**Band gap, formation energy and mean nearest-neighbour distance: crystals that contain lead**

We calculated the band gap, formation energy and mean nearest-neighbour distance of 13 crystals that contain lead with r2SCAN, using the unnamed code. The table collects the results. The column with the mean atomic mass needs no calculation. The formula fixes it.

| crystal | structure | band gap (eV) | formation energy (eV/atom) | mean atomic mass (u) | mean nearest-neighbour distance (Å) |
|---|---|---|---|---|---|
| GePb2C | R3m | 0.00 | 0.9598 | 124.8 | 2.43 |
| Cu2HgPbTe4 | I-42m | 0.00 | -0.1564 | 130.7 | 2.66 |
| BaZr2PbO6 | I-42m | 3.81 | -3.1427 | 62.3 | 2.23 |
| Ca3PbSe4 | Pmmm | 2.23 | -1.8969 | 80.4 | 2.98 |
| Hg2Pb2Te3Se | Fmm2 | 0.23 | -0.2201 | 159.7 | 2.83 |
| Sr2NbPbO6 | P4/mmm | 0.00 | -2.4911 | 57.1 | 2.21 |
| SrRu2PbO6 | Pmn2_1 | 0.00 | -1.5937 | 59.3 | 2.10 |
| Ti2SiPbO6 | P4/mmm | 2.01 | -2.1969 | 42.7 | 2.09 |
| PbTiO3 | P2_1/m | 3.39 | -2.5316 | 60.6 | 1.92 |
| SrPb3O4 | Pm-3m | 0.00 | -1.5304 | 96.7 | 2.60 |
| Ba4ZrHf2PbO12 | I4/mmm | 3.03 | -3.2080 | 69.8 | 2.26 |
| Pb2SeS | R-3m | 0.66 | -0.6839 | 131.4 | 3.03 |
| GeSnPb4 | P3m1 | 0.00 | 0.1903 | 170.0 | 2.85 |

- Split the table: 3 crystals contain strontium. Their mean band gap is 0.00 eV, against 1.54 eV for the rest.
- Crystals with a larger band gap mostly have a lower formation energy.
- Pb2SeS and Sr2NbPbO6 go against this. Pb2SeS has the larger band gap, 0.66 eV to 0.00 eV, while its formation energy of -0.6839 eV/atom is higher than the -2.4911 eV/atom of Sr2NbPbO6.